# Reading a table of point defects in crystals that contain zinc: change in volume per atom and distance to the site's neighbours

The table below lists the change in volume per atom and distance to the site's neighbours of 11 point defects in crystals that contain zinc, all calculated with PBEsol in GPAW 26.7.0.

| crystal | crystal structure | defect | change in volume (%) | mean distance to neighbours (Å) |
|---|---|---|---|---|
| Cu2ZnSnS4 | I-4 | 12.5% Cl | 3.0 | 2.5904 |
| Zn3Te2S | P3m1 | 25% Sb | 2.6 | 2.6165 |
| KZnF3 | cubic perovskite | 12.5% Ga | 1.6 | 2.0127 |
| Zn2SeS | P3m1 | 5.56% Al | 1.5 | 2.3498 |
| Zn2PI | R3m | Ge-doped, cell of 28 atoms | 1.3 | 2.4026 |
| BaZnAsF | P4/nmm | 25% Al | 1.2 | 2.5446 |
| ZnTe | P6_422 | 16.7% Bi | 1.0 | 2.7506 |
| Zn6SeS5 | P3m1 | 6.67% P | 0.1 | 2.2964 |
| ZnCdTeSe | P3m1 | Ag-doped, cell of 32 atoms | -1.2 | 2.6884 |
| Y2ZnSe4 | spinel | 25% Zr | -3.1 | 2.7162 |
| MgZn5Te2S4 | P3m1 | 25% N | -4.3 | 2.3187 |

In this table there is no clear relation between the distance to the site's neighbours and the change in volume per atom.